## Computed defect formation energy and density of states near the Fermi level across point defects in crystals that contain magnesium

For 6 point defects in crystals that contain magnesium, the table gives the defect formation energy and density of states near the Fermi level. These are calculated values, obtained with PBEsol in SIESTA.

```
crystal	crystal structure	defect	defect formation energy (eV)	DOS within 0.4 eV of the Fermi level (states/eV per atom)
MgTl	CsCl type	Tl interstitial, cell of 33 atoms	2.27	0.379
MgCuSb	I-4m2	Cu-on-Sb antisite, −1.5% biaxial strain in the (001) plane, cell of 24 atoms	1.75	0.183
Mg6AgAu	P4/mmm	Mg-on-Au antisite, cell of 32 atoms	1.68	0.355
Mg	fcc	C interstitial, cell of 28 atoms	0.90	0.413
Mg5In	P-62m	Mg vacancy (next to 3 In and 9 Mg), cell of 35 atoms	0.62	0.366
MgCdAg2	Heusler	Mg-on-Cd antisite, cell of 32 atoms	-0.21	0.275
```

In this table the defect formation energy and the density of states near the Fermi level show no clear relation to each other. Of all entries, the Tl interstitial in MgTl has the highest defect formation energy (2.27 eV) and the Mg-on-Cd antisite in MgCdAg2 has the lowest defect formation energy (-0.21 eV).

All defects here carry no charge. Their energies refer to atoms exchanged with the pure elements.